## Crystals that contain tellurium: elastic constant C33, elastic constant C13 and Young's modulus

Let's look at 11 crystals that contain tellurium. We use UPET with PET-MAD-S 1.6 to calculate their elastic constant C33, elastic constant C13 and Young's modulus, and the table sums them up.

| crystal | C33 (GPa) | C13 (GPa) | Young's modulus (GPa) |
|---|---|---|---|
| Zn5Te4Se (I-4) | 70.5 | 38.1 | 64.32 |
| Cd4TeSeS2 (P3m1) | 78.7 | 36.6 | 42.86 |
| Sc2GeTe (R-3m) | 121.2 | 35.6 | 115.42 |
| Zn2TeSe (P3m1) | 106.7 | 29.6 | 66.55 |
| BeCd4Te5 (R3m) | 76.8 | 27.8 | 37.15 |
| GaIn6Te6Se (R3m) | 55.1 | 27.3 | 44.58 |
| Mg5Te4S (I4/mmm) | 65.6 | 27.2 | 74.34 |
| Mg2Cd2HgTe5 (R3m) | 59.2 | 26.1 | 27.64 |
| Ga2TeS2 (I4_1md) | 61.1 | 15.4 | 55.05 |
| CsAsTe2 (P4/mbm) | 59.0 | 7.8 | 19.15 |
| K5AgTe3 (P-62m) | 18.3 | 0.1 | 7.90 |

- If we compare any two crystals, the one with the higher elastic constant C33 most often has the higher elastic constant C13 as well.
- Take Zn2TeSe and Zn5Te4Se. The elastic constant C33 of Zn2TeSe is higher, 106.7 GPa against 70.5 GPa, but its elastic constant C13, 29.6 GPa, is lower than that of Zn5Te4Se, 38.1 GPa.
- We also see it for Ga2TeS2 compared with GaIn6Te6Se: Ga2TeS2 has the higher elastic constant C33, 61.1 GPa to 55.1 GPa, while its elastic constant C13 of 15.4 GPa is lower than the 27.3 GPa we get for GaIn6Te6Se.
- Averaging the elastic constant C13 over the 4 crystals that contain selenium gives 32.9 GPa. Over the remaining crystals it gives 20.0 GPa.

These calculations do not tell us whether all of these crystals can be made, and some of them exist only on paper.